## Crystals of two elements compared by density of states near the Fermi level and Fermi velocity

Below you'll find density of states near the Fermi level and Fermi velocity for 20 crystals of two elements. These are calculated values (PBE, run in CP2K 2026.2). The mean atomic mass doesn't come out of the calculations at all. It is fixed by the formula.

| crystal | structure | DOS within 0.2 eV of the Fermi level (states/eV per atom) | mean Fermi velocity (×10⁵ m/s) | mean atomic mass (u) |
|---|---|---|---|---|
| CuSe | rock salt | 0.53 | 8.18 | 71 |
| NbAl | I4_1/amd | 0.56 | 4.33 | 60 |
| NbPd3 | I4/mmm | 0.50 | 4.41 | 103 |
| AgPt | NiAs type | 0.41 | 8.28 | 151 |
| NbC | NiAs type | 0.48 | 4.20 | 52 |
| Al3Ni | R-3m | 0.32 | 6.57 | 35 |
| LiMg | CsCl type | 0.38 | 9.96 | 16 |
| ZnHg | R-3m | 0.33 | 13.29 | 133 |
| ScHf | Cmmm | 2.01 | 2.43 | 112 |
| GaSb | I-4m2 | 0.41 | 11.71 | 96 |
| Ti2Pd | I4/mmm | 0.65 | 4.09 | 67 |
| Al3Co | P-3m1 | 0.66 | 3.47 | 35 |
| W2N | R-3m | 0.57 | 3.91 | 127 |
| ScH2 | fluorite | 0.24 | 5.62 | 16 |
| GaAs | rock salt | 0.58 | 9.38 | 72 |
| TiNb2 | CdI2 type | 1.48 | 2.72 | 78 |
| PtRh | P4/mmm | 1.83 | 3.95 | 149 |
| AlAg | P3m1 | 0.26 | 8.95 | 67 |
| PdSi | zinc blende | 0.45 | 9.56 | 67 |
| MnPd | CsCl type | 0.51 | 6.58 | 81 |

The highest Fermi velocity here belongs to ZnHg, at 13.29 ×10⁵ m/s. The lowest Fermi velocity belongs to ScHf, at 2.43 ×10⁵ m/s. Crystals with a higher Fermi velocity mostly have a lower density of states near the Fermi level, though not in every case. A case that breaks the pattern is PdSi. Its Fermi velocity is higher than that of ScH2 (9.56 ×10⁵ m/s vs. 5.62 ×10⁵ m/s), and still its density of states near the Fermi level is higher, 0.45 states/eV per atom against 0.24 states/eV per atom for ScH2. GaAs also goes against the trend when compared with NbC. Its Fermi velocity is higher at 9.38 ×10⁵ m/s against 4.20 ×10⁵ m/s, while its density of states near the Fermi level is higher at 0.58 states/eV per atom against 0.48 states/eV per atom.